For 10 crystals of space group P3m1, the effective hole mass, effective electron mass and minimum direct gap were calculated with PBE+D3 using GPAW. The results are collected in the following table. Prior to these calculations, all structures were relaxed with PBEsol. The mean atomic mass listed in the table is not a result of the calculations but follows directly from the chemical formula.

| crystal | mean atomic mass (u) | hole mass (mₑ) | electron mass (mₑ) | minimum direct gap (eV) |
|---|---|---|---|---|
| In4AsP3 | 78 | 0.103 | 0.04 | 0.36 |
| Zn3Hg3SeS5 | 86 | 0.181 | 0.07 | 0.45 |
| ZnCd2HgS4 | 77 | 0.375 | 0.09 | 0.73 |
| Zn2TeSe | 84 | 0.227 | 0.10 | 0.58 |
| Cd4SeS3 | 78 | 0.311 | 0.11 | 0.80 |
| Zn2Cd2SeS3 | 66 | 0.375 | 0.13 | 0.77 |
| Zn4SeS3 | 55 | 0.387 | 0.16 | 1.67 |
| Mg2ZnCdO4 | 36 | 1.073 | 0.23 | 0.95 |
| ZnSiN2 | 30 | 0.650 | 0.24 | 0.77 |
| Al3AsP2 | 36 | 0.315 | 0.33 | 2.41 |

At the two ends of the range in effective hole mass are In4AsP3, with 0.103 mₑ, and Mg2ZnCdO4, with 1.073 mₑ. Crystals with a larger effective hole mass tend to have a lower mean atomic mass, although the relation is not strict.

Not every pair follows the trend, however. ZnCd2HgS4 has a larger effective hole mass than Al3AsP2, with 0.375 mₑ compared with 0.315 mₑ, but its mean atomic mass of 77 u is higher than the 36 u of Al3AsP2. Cd4SeS3 and Al3AsP2 differ little in effective hole mass, with 0.311 mₑ and 0.315 mₑ respectively, but considerably in mean atomic mass, with 78 u and 36 u. Calculations of this kind do not establish whether all of these crystals can be synthesised, and some of them exist only on paper.